The table lists the density and bulk modulus of 12 crystals that contain silver, calculated with SevenNet-0 in SevenNet.

```
crystal         structure  density (g/cm³)  bulk modulus (GPa)
TaAg2Pt2               Cm             15.8                 190
NaTa2Ag3Sb2O12         R3              7.7                 169
Cu2AgPt              C2/m             12.3                 137
Al3NiAg              P3m1              5.2                 111
AlCuAg               P3m1              7.2                 106
Ag6AuPd            P4/mmm             11.1                 101
Ag2F            CdI2 type              8.3                  89
AgAu5Sn6            P-3m1             10.4                  67
Sc3Cd2AgSn3          Amm2              6.6                  67
Li2Ga4CuAgS8         Amm2              3.7                  51
In2Ag2Se3S             C2              5.3                  44
SrAgSCl            P4/nmm              4.6                  39
```

Crystals with a higher bulk modulus tend to have a higher density, although not without exception. Compared with AgAu5Sn6, Al3NiAg has a higher bulk modulus (111 GPa against 67 GPa) and nevertheless a lower density (5.2 g/cm³ against 10.4 g/cm³).

A further exception is NaTa2Ag3Sb2O12: its bulk modulus of 169 GPa is higher than that of Ag6AuPd (101 GPa), yet its density of 7.7 g/cm³ is lower than that of Ag6AuPd (11.1 g/cm³). Of the crystals in the table, TaAg2Pt2 has the highest bulk modulus (190 GPa) and SrAgSCl the lowest bulk modulus (39 GPa). Grouping the table by whether the crystals contain sulfur gives a mean bulk modulus of 45 GPa for those 3 crystals and 115 GPa for the others.